Crystals that contain magnesium: computed density, band gap and volume per atom

For 8 crystals that contain magnesium, the density, band gap and volume per atom were calculated with PW91 using VASP. The values are given below. The column with the mean atomic mass is derived from the formula, not from the calculated results.

| crystal | mean atomic mass (u) | density (g/cm³) | band gap (eV) | volume per atom (Å³) |
|---|---|---|---|---|
| Mg2ScNbO6 (P4/mmm) | 28.25 | 3.631 | 0.992 | 12.92 |
| Mg2SeS (F-43m) | 39.91 | 2.665 | 2.709 | 24.87 |
| MgF2 (fluorite) | 20.77 | 3.359 | 6.275 | 10.27 |
| MgNi3C (Pm-3m) | 42.48 | 6.322 | 0.000 | 11.16 |
| LiMg2Ag (Heusler) | 40.86 | 3.650 | 0.000 | 18.59 |
| MgB2 (P6/mmm) | 15.31 | 2.648 | 0.000 | 9.60 |
| MgPbSe2 (R-3m) | 97.36 | 6.379 | 0.795 | 25.35 |
| CaMgF4 (P4/mmm) | 23.40 | 3.228 | 6.248 | 12.03 |

Volume per atom and mean atomic mass follow each other loosely: the crystals with a larger volume per atom are mostly those with a higher mean atomic mass. A counterexample is given by Mg2ScNbO6 and MgNi3C. Although Mg2ScNbO6 has the larger volume per atom (12.92 Å³ against 11.16 Å³), a lower mean atomic mass is obtained for it (28.25 u against 42.48 u). The largest volume per atom in the table is found for MgPbSe2 (25.35 Å³), and the smallest volume per atom for MgB2 (9.60 Å³).